Densities of states near the Fermi level across crystals that contain silicon

We ran LAK calculations in VASP on 13 crystals that contain silicon, and the table shows the resulting densities of states near the Fermi level. The crystal structures used here had been relaxed beforehand with r2SCAN. The mean atomic mass is included for reference and is fixed by the formula, not by any calculation.

```
crystal           DOS within 0.2 eV of the Fermi level (states/eV per atom)  mean atomic mass (u)
HfWSiC (R3m)                                                          0.232                100.61
Ti3TaSi4 (Pmmm)                                                       0.528                 54.61
CoPdSi2 (P2_1)                                                        0.408                 55.38
NbSiC2 (P6_3mc)                                                       0.415                 36.25
CoNiSi2 (P2_1)                                                        0.390                 43.45
Al2Co4Si3Ge (Cm)                                                      0.301                 44.66
ZrMoSiC (R3m)                                                         0.263                 56.82
Co2Si (P6_3/mmc)                                                      0.684                 48.65
Pd6Si2Ge (P-6)                                                        0.201                 85.26
TiTaSi4 (F222)                                                        0.241                 56.86
W2MoSi5Ge (Cm)                                                        0.067                 75.19
ZrSiS4 (R-3m)                                                         0.457                 41.26
Ti5Si3Ge2 (P2/m)                                                      0.472                 46.88
```

Sorting the table by density of states near the Fermi level shows the mean atomic mass mostly falling, so crystals with a higher density of states near the Fermi level usually have a lower mean atomic mass. The tendency does not hold for Ti3TaSi4 and CoNiSi2. Although the density of states near the Fermi level of Ti3TaSi4 is higher (0.528 states/eV per atom against 0.390 states/eV per atom), its mean atomic mass is higher than that of CoNiSi2 (54.61 u against 43.45 u). Co2Si shows the highest density of states near the Fermi level in this set, 0.684 states/eV per atom, and W2MoSi5Ge the lowest, 0.067 states/eV per atom.